Fermi velocity, lattice parameter c and density across crystals of space group R-3m that contain oxygen

Here we have 6 crystals of space group R-3m that contain oxygen, and the table gives their Fermi velocity, lattice parameter c and density as we calculate them with PBE in the unnamed plane-wave code.

| crystal | mean Fermi velocity (×10⁵ m/s) | c (Å) | density (g/cm³) |
|---|---|---|---|
| NaFeO2 | 1.13 | 16.28 | 4.193 |
| NiAgO2 | 2.26 | 18.49 | 7.045 |
| TlCuO2 | 1.80 | 17.66 | 7.732 |
| CoPdO2 | 4.29 | 17.85 | 7.765 |
| CuAuO2 | 3.23 | 16.31 | 8.250 |
| AuBO2 | 2.76 | 19.49 | 10.314 |

When the density goes up, the Fermi velocity mostly goes up with it. AuBO2 breaks this: its density is 10.314 g/cm³ against 7.765 g/cm³ for CoPdO2, so it has the higher density, yet its Fermi velocity of 2.76 ×10⁵ m/s is lower than the 4.29 ×10⁵ m/s of CoPdO2. TlCuO2 and CoPdO2 have almost the same density, 7.732 g/cm³ and 7.765 g/cm³, but their Fermi velocity differs clearly: 1.80 ×10⁵ m/s against 4.29 ×10⁵ m/s.